Point defects in crystals that contain oxygen: maximum atomic spin moment and maximum gap near the Fermi level

For 6 point defects in crystals that contain oxygen, the table reports the maximum atomic spin moment and maximum gap near the Fermi level, computed at the PBEsol level in GPAW 26.7.0. Structural relaxation was carried out separately, with PBE, before the properties were computed.

| crystal | crystal structure | defect | max. spin moment of an atom (μB) | max. gap near the Fermi level (eV) |
|---|---|---|---|---|
| TeO2 | P4_32_12 | P-doped, cell of 24 atoms | 0.258 | 1.1 |
| LuVO4 | I4_1/a | V vacancy, cell of 23 atoms | 0.563 | 1.2 |
| SiO2 | P3_221 | 16.7% Al | 0.138 | 5.0 |
| TiO2 | Pbcn | 25% Nb | 0.289 | 2.5 |
| LaY5O9 | Cm | 20% Sr | 0.198 | 3.8 |
| HfO2 | P4_2/nmc | La-doped, +0.75% biaxial strain in the (001) plane, cell of 24 atoms | 0.071 | 4.5 |

Across the table, the maximum gap near the Fermi level mostly falls as the maximum atomic spin moment rises, though not in every case. The tendency does not hold for the V vacancy in LuVO4 and P-doped TeO2. Although the maximum atomic spin moment of the V vacancy in LuVO4 is larger (0.563 μB compared with 0.258 μB), its maximum gap near the Fermi level, 1.2 eV, is larger than that of P-doped TeO2, 1.1 eV.